For 17 crystals that contain bromine, the Debye temperature, formation energy and longitudinal speed of sound were calculated with PET-OMAD-S using UPET 0.3.1, and the table gives the results.

| crystal | elastic Debye temperature (K) | formation energy (eV/atom) | longitudinal speed of sound (km/s) |
|---|---|---|---|
| AlSnBrN2 (I-4m2) | 443.4 | -0.2320 | 6.04 |
| SrCa3Br2N2 (Pm) | 360.8 | -1.5175 | 5.11 |
| Sr3CaBr2N2 (Pm) | 308.4 | -1.4538 | 4.51 |
| Sr4H4BrCl3 (I4mm) | 308.3 | -1.5970 | 4.33 |
| Sr4H4Br3Cl (I4mm) | 271.4 | -1.5327 | 3.92 |
| Ca2AsBr (R-3m) | 260.0 | -1.6207 | 4.04 |
| K4H3Br (Pm-3m) | 250.9 | -0.5678 | 3.99 |
| Na3LiBr4 (Pm-3m) | 227.2 | -1.6394 | 3.46 |
| K5Br2Cl3 (R-3m) | 201.2 | -1.9253 | 3.52 |
| K4HBr3 (Pm-3m) | 194.8 | -1.4042 | 3.33 |
| Zn2CdHgP2BrCl (Cm) | 186.1 | -0.3960 | 3.21 |
| Na6CdBr8 (Fm-3m) | 185.1 | -1.5279 | 2.93 |
| Ca6Sb3Br2Cl (P31m) | 167.4 | -1.4474 | 3.56 |
| Ag5Br2Cl3 (Immm) | 144.4 | -0.3968 | 3.24 |
| Cs2BrCl (Heusler) | 142.3 | -1.9335 | 2.54 |
| Sn2SbBr (P-6m2) | 139.4 | -0.2733 | 2.91 |
| CsPbBrCl2 (P4/mmm) | 129.0 | -1.4884 | 2.68 |

Of all entries, AlSnBrN2 reaches the highest formation energy (-0.2320 eV/atom) and Cs2BrCl the lowest (-1.9335 eV/atom). No clear link between the formation energy and the Debye temperature appears in these data. For Sr3CaBr2N2, the formation energy is -1.4538 eV/atom and the Debye temperature 308.4 K. For Ca6Sb3Br2Cl, these are -1.4474 eV/atom and 167.4 K, close in the first but not in the second.